**Table of crystals with the hcp structure: lattice parameter c, density and density of states near the Fermi level**

This table covers 10 crystals with the hcp structure. For each, the lattice parameter c, density and density of states near the Fermi level were computed with rSCAN. GPAW 26.7.0 was used.

| crystal | c (Å) | density (g/cm³) | DOS within 0.2 eV of the Fermi level (states/eV per atom) |
|---|---|---|---|
| Zr | 5.14 | 6.484 | 0.86 |
| Ru | 4.26 | 12.460 | 0.80 |
| Be | 3.57 | 1.880 | 0.05 |
| Y | 5.71 | 4.425 | 1.89 |
| La | 6.03 | 6.067 | 1.90 |
| Sb | 5.28 | 7.441 | 0.66 |
| Tl | 5.43 | 11.336 | 0.42 |
| Ta | 5.13 | 16.263 | 1.22 |
| Mg | 5.11 | 1.784 | 0.36 |
| Zn | 4.67 | 7.678 | 0.18 |

A tendency is seen between density of states near the Fermi level and lattice parameter c. Where the density of states near the Fermi level is higher, the lattice parameter c is mostly larger too. One exception is Ta compared with Tl: Ta has the higher density of states near the Fermi level of the two (1.22 states/eV per atom against 0.42 states/eV per atom), yet its lattice parameter c is smaller (5.13 Å against 5.43 Å).